**Table of effective electron mass, effective hole mass and formation energy for crystals that contain silicon**

The 13 crystals that contain silicon below are listed with their effective electron mass, effective hole mass and formation energy, computed by WC in SIESTA 5.4.2.

```
crystal        structure  electron mass (mₑ)  hole mass (mₑ)  formation energy (eV/atom)
Mg2TiSiO6             Cm                 2.5            3.37                      -2.865
SiGeSn2O8            P-1                 0.2            1.65                      -1.925
SiGe2SnO8            P-1                 0.2            1.46                      -1.924
ZrTiSi2N4O2           P1                 2.4            1.83                      -1.909
SiGe2SnO8           Imm2                 0.2            1.35                      -1.831
Li2HgSiSe4         I-42m                 0.2            1.26                      -0.772
MgHgSi2S6             R3                 0.4            0.63                      -0.727
Mg8SiGe3           Pm-3m                 0.2            0.18                      -0.273
SiC          zinc blende                 0.3            0.50                      -0.267
ZrSiC2              P3m1                 0.2            0.36                      -0.046
ZrSiC2            P6_3mc                 0.5            0.76                      -0.015
Si9Ge                R3m                 0.3            0.19                       0.006
Si5Sn3             P-43m                 0.2            0.15                       0.137
```

Crystals with a larger effective hole mass tend to have a lower formation energy. A deviation: ZrSiC2 (P6_3mc) has effective hole mass 0.76 mₑ and formation energy -0.015 eV/atom, while Mg8SiGe3 has effective hole mass 0.18 mₑ and formation energy -0.273 eV/atom. Although the effective hole mass of ZrSiC2 (P6_3mc) is larger, its formation energy is higher.